### Crystals of the Cu3Au type: calculated lattice parameter a, formation energy and density

The table that follows reports the lattice parameter a, formation energy and density of 10 crystals of the Cu3Au type, each calculated with PBE in Quantum ESPRESSO.

| crystal | a (Å) | formation energy (eV/atom) | density (g/cm³) |
|---|---|---|---|
| AgAu3 | 4.15 | -0.0504 | 16.277 |
| AgP3 | 4.03 | 0.7475 | 5.106 |
| Ba3Ca | 6.17 | 0.0437 | 3.193 |
| La3Ga | 4.95 | -0.2557 | 6.649 |
| PdRh3 | 3.86 | 0.0980 | 11.974 |
| Nb3Sn | 4.22 | -0.0786 | 8.772 |
| CoIr3 | 3.79 | 0.0597 | 19.418 |
| Au3Pd | 4.10 | -0.0747 | 16.807 |
| VPt3 | 3.91 | -0.4465 | 17.619 |
| AgBi3 | 4.87 | 0.1972 | 10.540 |

The lattice parameter a and the density largely run against each other, so a larger lattice parameter a mostly comes with a lower density. Compare AgBi3 with AgP3. The lattice parameter a is larger for AgBi3 (4.87 Å against 4.03 Å), but the density of AgBi3 is higher (10.540 g/cm³ against 5.106 g/cm³).